Maximum atomic spin moment and maximum gap near the Fermi level of point defects in crystals that contain oxygen

Below, 8 point defects in crystals that contain oxygen with their maximum atomic spin moment and maximum gap near the Fermi level, each value calculated at the LDA level in SIESTA. The structures had been relaxed with r2SCAN beforehand.

| crystal | crystal structure | defect | max. spin moment of an atom (μB) | max. gap near the Fermi level (eV) |
|---|---|---|---|---|
| CsClO3 | R3m | Se-doped, cell of 35 atoms | 0.237 | 4.397 |
| Y2Si2O7 | C2/m | Hf-doped, cell of 33 atoms | 0.485 | 4.367 |
| BaWO4 | I4_1/a | Nb-doped, cell of 24 atoms | 0.218 | 4.343 |
| Ba3V2O8 | R-3m | Hf-doped, cell of 26 atoms | 0.358 | 3.356 |
| ZrO2 | Pca2_1 | Zr vacancy, cell of 23 atoms | 0.874 | 3.234 |
| Ta2O5 | C2/c | O vacancy (site 2 of 3), cell of 27 atoms | 0.000 | 2.534 |
| Ga2O3 | R-3c | Ga vacancy, cell of 39 atoms | 0.499 | 2.485 |
| LiNbO3 | R3c | As-doped, cell of 40 atoms | 0.007 | 2.175 |

Knowing the maximum gap near the Fermi level of a crystal here tells you little about its maximum atomic spin moment. With maximum gap near the Fermi level at 2.534 eV and 2.485 eV, the O vacancy in Ta2O5 and the Ga vacancy in Ga2O3 are almost equal there, yet their maximum atomic spin moment differs: 0.000 μB against 0.499 μB.